**Minimum optical phonon frequency, maximum zone-centre phonon frequency without LO shift, density and volume per atom of crystals of two elements**

The table below gives the calculated minimum optical phonon frequency, maximum zone-centre phonon frequency without LO shift, density and volume per atom of 13 crystals of two elements, obtained with MACE-MPA-0 in MACE.

| crystal | min. optical phonon at Γ (cm⁻¹) | max. phonon at Γ, no LO shift (cm⁻¹) | density (g/cm³) | volume per atom (Å³) |
|---|---|---|---|---|
| Cr2Mo5 (Fmmm) | 67 | 266.0 | 9.42 | 14.7 |
| Ta3Pt (Pm-3n) | 76 | 146.3 | 17.93 | 17.1 |
| Cu7Mo6 (R-3m) | 77 | 324.9 | 9.68 | 13.5 |
| Si5Sn3 (P-43m) | 79 | 365.0 | 4.01 | 25.7 |
| Pt3Sn (Cu3Au type) | 81 | 160.5 | 17.49 | 16.7 |
| PrB6 (Pm-3m) | 84 | 1245.3 | 4.71 | 10.4 |
| Ti4O (Pm-3m) | 85 | 381.1 | 4.98 | 13.8 |
| CuPt2 (I4/mmm) | 87 | 203.7 | 17.36 | 14.5 |
| Cu3Pt (Cu3Au type) | 126 | 214.3 | 12.34 | 13.0 |
| MoP (I4_1md) | 143 | 309.2 | 7.63 | 13.8 |
| Al3Rh2 (P-3m1) | 161 | 321.1 | 6.06 | 15.7 |
| ReO3 (P6_322) | 183 | 817.2 | 8.12 | 12.0 |
| Be2C (antifluorite) | 568 | 598.6 | 2.57 | 6.5 |

The maximum zone-centre phonon frequency without LO shift ranges from 146.3 cm⁻¹ for Ta3Pt to 1245.3 cm⁻¹ for PrB6. The density generally runs against the maximum zone-centre phonon frequency without LO shift: where one is higher, the other is usually lower. The tendency does not hold for ReO3 against Si5Sn3: the maximum zone-centre phonon frequency without LO shift is higher for ReO3 (817.2 cm⁻¹ against 365.0 cm⁻¹), whereas its density is higher (8.12 g/cm³ against 4.01 g/cm³). Likewise, Cu7Mo6 has a higher maximum zone-centre phonon frequency without LO shift than MoP (324.9 cm⁻¹ and 309.2 cm⁻¹ respectively), although the density of Cu7Mo6, 9.68 g/cm³, is higher than that of MoP, 7.63 g/cm³. The 4 crystals that contain platinum have a mean maximum zone-centre phonon frequency without LO shift of 181.2 cm⁻¹, against 514.3 cm⁻¹ for the rest.